This data set contains 10 crystals of space group P6_3mc. For each, VASP 6.6.1 with LAK provides the calculated minimum direct gap, volume per atom and density.

| crystal | minimum direct gap (eV) | volume per atom (Å³) | density (g/cm³) |
|---|---|---|---|
| Ga4SbAs3 | 0.5 | 25.5 | 5.082 |
| Ga4SbP3 | 1.1 | 23.1 | 4.427 |
| SnC | 1.2 | 16.6 | 6.529 |
| LiBeSb | 1.5 | 17.5 | 4.368 |
| CuTeCN | 1.5 | 24.5 | 3.673 |
| TiSiC2 | 1.6 | 12.0 | 3.471 |
| CdS | 1.8 | 26.6 | 4.503 |
| CuCSN | 2.5 | 17.7 | 2.851 |
| ZnS | 3.0 | 20.3 | 3.978 |
| MgS | 4.6 | 22.7 | 2.065 |

The table's highest density belongs to SnC (6.529 g/cm³), its lowest to MgS (2.065 g/cm³). The data show a tendency for the density to fall as the minimum direct gap rises, so crystals with a larger minimum direct gap mostly show a lower density. CdS breaks the pattern relative to CuTeCN. Its minimum direct gap is larger (1.8 eV against 1.5 eV), while its density is higher (4.503 g/cm³ against 3.673 g/cm³). The mean density is 3.349 g/cm³ among the 4 crystals that contain sulfur and 4.592 g/cm³ among the others.